### Table of formation energies for crystals that contain ruthenium

The following table covers 16 crystals that contain ruthenium and gives their formation energies as calculated with PBEsol in SIESTA. The mean atomic mass column reflects the formula of each crystal, not a computed value. Calculations of this kind do not show whether all of these crystals can be made, and some of them exist only on paper.

```
crystal,structure,formation energy (eV/atom),mean atomic mass (u)
RuGe,P2_13,-0.2652,86.8
Ru2SiP,Pmc2_1,-0.6396,65.3
Fe2RuBiO6,R3,-1.1817,51.8
Al2RhRu,Pm,-0.8932,64.5
NiCuRu,P3m1,0.1841,74.4
Ca2ZrRuO6,Fm-3m,-2.6339,36.8
TiNbAl4Ru2,P-4m2,-0.4466,56.4
Al2RhRu,P2/m,-0.8899,64.5
MnCoPtRu,P4mm,0.0314,102.5
NbAlRhRu,P4mm,-0.6293,81.0
Ru2Pb3O7,I4/mmm,-1.0597,78.0
NbRuGe,P-6m2,-0.4040,88.9
CoRuB2,P2_1/m,-0.3463,45.4
NiRuMo,C2/m,0.0691,85.2
ZrTiRuN3,P3m1,-1.3936,47.0
Pt5Rh2Ru7,P3m1,0.0165,134.9
```

At 0.1841 eV/atom, the formation energy of NiCuRu is the highest in the set. Ca2ZrRuO6 has the lowest, -2.6339 eV/atom. A higher mean atomic mass usually goes with a higher formation energy in this set. One exception is Ru2Pb3O7 compared with CoRuB2. Its mean atomic mass is higher (78.0 u against 45.4 u), while its formation energy is lower (-1.0597 eV/atom against -0.3463 eV/atom). Averaged over the 3 crystals that contain oxygen, the formation energy is -1.6251 eV/atom. The other crystals average -0.4313 eV/atom.